Below are the maximum atomic spin moment and density of states near the Fermi level of 8 crystals that contain manganese. All values come from LDA calculations run in SIESTA. All structures come from an earlier relaxation with PBEsol.

| crystal | structure | max. spin moment of an atom (μB) | DOS within 0.2 eV of the Fermi level (states/eV per atom) |
|---|---|---|---|
| MnCoGe2 | C2/m | 0.7 | 0.72 |
| MnCoB2 | P2_1/m | 1.4 | 0.73 |
| Ca2MnZnO6 | P4/mmm | 1.5 | 0.75 |
| MnFe2Co3Ni2 | Pmmm | 2.5 | 1.33 |
| MnFe3NiPt3 | P2/m | 3.1 | 0.83 |
| Mn2CoNi | P4/mmm | 3.1 | 1.00 |
| Mn2PF | R-3m | 3.3 | 0.82 |
| MnNiSb | half-Heusler | 3.7 | 0.25 |

Among these crystals, MnFe2Co3Ni2 has the highest density of states near the Fermi level (1.33 states/eV per atom) and MnNiSb the lowest (0.25 states/eV per atom). Across these crystals, density of states near the Fermi level does not follow maximum atomic spin moment in any obvious way. Averaged over the 4 crystals that contain cobalt, the density of states near the Fermi level is 0.95 states/eV per atom, compared with 0.66 states/eV per atom for all others.

Whether each of these crystals can actually be made is not shown by such calculations. Some of them exist only on paper.